**Point defects in crystals that contain aluminium: change in volume per atom, substitution energy and distance to the site's neighbours**

The table lists the change in volume per atom, substitution energy and distance to the site's neighbours of 10 point defects in crystals that contain aluminium. All values were calculated with MACE-MPA-0 in MACE 0.3.16.

```
crystal    crystal structure                      defect  change in volume (%)  substitution energy (eV)  mean distance to neighbours (Å)
AlAg                      Pm  Zn-doped, cell of 32 atoms                −0.184                       0.1                           2.8627
AlInS3                   R3c  Sn-doped, cell of 30 atoms                 0.388                       0.7                           2.6153
LaAl3Au                 I4mm  Pd-doped, cell of 25 atoms                −0.326                      −0.4                           2.4921
LaAlO3                  R-3c  Br-doped, cell of 40 atoms                 3.987                       6.7                           2.2698
Al2GaN3                 P3m1  Hg-doped, cell of 48 atoms                 1.688                       6.7                           2.1798
LiAl2Pd              Heusler  Mn-doped, cell of 32 atoms                −0.386                       0.3                           2.6059
AlCuGeSe4                I-4  Hg-doped, cell of 35 atoms                 1.275                       2.0                           2.6775
AlIn3N4                   Cm  Si-doped, cell of 32 atoms                 3.318                       2.8                           2.4204
Al6NiPt3                P3m1  Au-doped, cell of 30 atoms                 0.588                       1.5                           2.7706
GaAlN2                    Cm  Ge-doped, cell of 36 atoms                 0.255                       0.9                           1.8970
```

Crystals with a larger change in volume per atom mostly have a higher substitution energy. One exception is Zn-doped AlAg. It has a larger change in volume per atom than Mn-doped LiAl2Pd (−0.184 % against −0.386 %), but a lower substitution energy (0.1 eV against 0.3 eV). The defects are neutral. Their energies are for atoms exchanged with the pure elements.